## Results for crystals of four elements: elastic constant C44, shear modulus, bulk modulus and mean nearest-neighbour distance

The table below collects the elastic constant C44, shear modulus, bulk modulus and mean nearest-neighbour distance of 18 crystals of four elements, all of which were calculated with PET-OMat-S in UPET.

| crystal | structure | C44 (GPa) | shear modulus (GPa) | bulk modulus (GPa) | mean nearest-neighbour distance (Å) |
|---|---|---|---|---|---|
| Al3GaB2Sb6 | P31m | 29 | 33 | 56.04 | 2.4703 |
| GaCuHg2Se4 | I-4 | 28 | 19 | 50.13 | 2.5068 |
| Zn5HgTe4Se2 | P3m1 | 17 | 20 | 43.60 | 2.6018 |
| TiCoPtMo | F-43m | 85 | 56 | 195.41 | 2.6424 |
| Mn6AlNiC2 | P4/mmm | 64 | 80 | 108.54 | 2.0563 |
| Ba2CeCrS6 | P4/mmm | 14 | 22 | 52.10 | 2.6438 |
| TaVWC2 | R3m | 132 | 137 | 268.80 | 2.1213 |
| TaCr3CN3 | P3m1 | 189 | 183 | 276.86 | 2.0650 |
| Ca2Y2As2C | P-6m2 | 26 | 25 | 56.67 | 2.6852 |
| Al3In2As3P2 | R3m | 31 | 35 | 63.21 | 2.4596 |
| TiCrWN3 | P3m1 | 104 | 92 | 273.88 | 2.0919 |
| Zr5TaSi2C4 | P-3m1 | 118 | 107 | 171.28 | 2.3794 |
| AlGaIn2As4 | P3m1 | 26 | 30 | 53.52 | 2.5536 |
| ZnFe2Co4Si | R-3m | 78 | 89 | 202.91 | 2.4092 |
| K4SrSe2I2 | P4/mmm | 3 | 2 | 11.25 | 3.2363 |
| ZrPtRuSi2 | I-4m2 | 69 | 85 | 186.34 | 2.4958 |
| Mn6AlBSb | P-6 | 75 | 51 | 104.63 | 2.3034 |
| TiNbAl2Ni4 | P4/mmm | 82 | 53 | 172.04 | 2.5644 |

The highest elastic constant C44 in the table is found for TaCr3CN3, namely 189 GPa, and the lowest for K4SrSe2I2, namely 3 GPa. On the whole, crystals with a higher shear modulus also tend to have a higher elastic constant C44, although the tendency is not without exceptions. ZrPtRuSi2 runs against this tendency: its shear modulus of 85 GPa is higher than that of TiNbAl2Ni4 (53 GPa), yet its elastic constant C44, 69 GPa, is lower than the 82 GPa found for TiNbAl2Ni4. The 3 crystals that contain tantalum have a mean elastic constant C44 of 146 GPa, while the remaining ones have a mean of 49 GPa.